## Calculated volume per atom and density of crystals of two elements

This table contains calculated volume per atom and density for 9 crystals of two elements. Method: SevenNet-0. Code: SevenNet 0.13.0. The mean atomic mass is not a calculated result. It follows from the chemical formula.

| crystal | volume per atom (Å³) | mean atomic mass (u) | density (g/cm³) |
|---|---|---|---|
| In2Ir (Fddd) | 20.592 | 140.6 | 11.340 |
| SiS2 (I-42d) | 23.215 | 30.7 | 2.199 |
| Si3Bi (Im-3m) | 20.790 | 73.3 | 5.855 |
| FeNi (I4_1/amd) | 11.315 | 57.3 | 8.404 |
| Si3Ge (Pmn2_1) | 21.294 | 39.2 | 3.058 |
| TiCo (CsCl type) | 13.213 | 53.4 | 6.711 |
| NiAg (CsCl type) | 13.993 | 83.3 | 9.883 |
| SiSn (rock salt) | 22.571 | 73.4 | 5.400 |
| AgRu (P4/mmm) | 15.638 | 104.5 | 11.093 |

The table shows a broad inverse relation between density and volume per atom: a higher density usually accompanies a smaller volume per atom. The trend does not hold for In2Ir relative to FeNi: density 11.340 g/cm³ against 8.404 g/cm³, volume per atom 20.592 Å³ against 11.315 Å³. The crystal with the higher density thus has the larger volume per atom.

The higher density of In2Ir compared with FeNi, in spite of a larger volume per atom, is due to heavier atoms. The mean atomic mass is 140.6 u in In2Ir and 57.3 u in FeNi. Of the crystals listed, SiS2 has the largest volume per atom (23.215 Å³) and FeNi the smallest (11.315 Å³).